Crystals that contain barium: band gaps

The band gaps given here for 7 crystals that contain barium were obtained by calculation, using LDA+U as implemented in SIESTA. Structural relaxation was done beforehand with HSE06, and the values here were calculated on those structures. The mean atomic mass in the table is not a result of the calculations. It follows directly from the chemical formula.

```
crystal               mean atomic mass (u)  band gap (eV)
Ba2Al3GaO8 (P3)                       39.5          3.759
Ba2Sc3GaO8 (P3)                       43.4          3.297
Ba2CaTi4PbO12 (Fmm2)                  45.3          2.707
BaCaTi2O6 (Pmm2)                      36.9          2.575
BaTi2PbO6 (Pmm2)                      53.6          2.484
Ba2GaIn3O8 (P3)                       58.3          1.735
Ba2GaFe3O8 (P3)                       45.7          1.565
```

Ba2Al3GaO8 has the largest band gap in this set, 3.759 eV, while Ba2GaFe3O8 has the smallest, 1.565 eV. As a general tendency, the mean atomic mass is lower where the band gap is larger. Ba2Sc3GaO8 and BaCaTi2O6 go against this tendency. The band gap of Ba2Sc3GaO8 (3.297 eV) is larger than that of BaCaTi2O6 (2.575 eV), yet its mean atomic mass (43.4 u) is higher than the mean atomic mass of BaCaTi2O6 (36.9 u).